# Maximum zone-centre phonon frequency without LO shift and Young's modulus of crystals that contain tin

Calculations with SevenNet-l3i5 in SevenNet supply the maximum zone-centre phonon frequency without LO shift and Young's modulus of 17 crystals that contain tin, which the following table sets side by side. The formula alone fixes the mean atomic mass, so this column is not a computed result.

| crystal | mean atomic mass (u) | max. phonon at Γ, no LO shift (cm⁻¹) | Young's modulus (GPa) |
|---|---|---|---|
| Sn2Te5 (C2/m) | 125 | 161.69 | 18.80 |
| SnSiO4 (P2_1) | 35 | 1054.70 | 25.63 |
| Li4Mg2SnPb (R-3m) | 50 | 293.74 | 29.66 |
| CuPd5Sn6 (P-3m1) | 109 | 200.53 | 39.97 |
| Li2Sn2O5 (Ccc2) | 37 | 801.82 | 50.77 |
| NiCu4Au3Sn4 (Amm2) | 115 | 204.28 | 53.78 |
| GeSn2C (Cm) | 81 | 471.48 | 58.64 |
| SnS2O6 (Pa-3) | 31 | 970.61 | 59.19 |
| NiCuAgSn (Pmn2_1) | 87 | 209.25 | 73.41 |
| Si5GeSn2 (P3m1) | 56 | 401.13 | 76.00 |
| Sn2SeO3 (R-3m) | 61 | 529.68 | 87.54 |
| Si4GeSn (Imm2) | 51 | 431.47 | 87.92 |
| ZnCdSnO4 (Pmma) | 51 | 633.74 | 125.23 |
| Ce2SnO6 (P-3m1) | 55 | 493.39 | 159.53 |
| MnSnO3 (R3c) | 44 | 626.98 | 159.92 |
| Ba3Ru2SnO9 (Cmmm) | 58 | 637.31 | 192.14 |
| Ba3ZrSnPbO9 (Amm2) | 65 | 699.28 | 194.11 |

Between Sn2Te5, at 161.69 cm⁻¹, and SnSiO4, at 1054.70 cm⁻¹, lie the maximum zone-centre phonon frequencies without LO shift of all the other crystals. Sort the crystals by maximum zone-centre phonon frequency without LO shift, and their mean atomic masses mostly run the other way.

With a maximum zone-centre phonon frequency without LO shift of 699.28 cm⁻¹, Ba3ZrSnPbO9 outranks Li4Mg2SnPb at 293.74 cm⁻¹. Its mean atomic mass, however, comes out higher: 65 u for Ba3ZrSnPbO9 against 50 u for Li4Mg2SnPb. Compare Ba3Ru2SnO9 with Si4GeSn and the rule fails again. The maximum zone-centre phonon frequency without LO shift is higher for Ba3Ru2SnO9, 637.31 cm⁻¹ rather than 431.47 cm⁻¹. The mean atomic mass, however, is higher for Ba3Ru2SnO9: 58 u, where Si4GeSn has 51 u. On average, the maximum zone-centre phonon frequency without LO shift comes to 716.39 cm⁻¹ for the 9 crystals that contain oxygen and to 296.70 cm⁻¹ for the rest.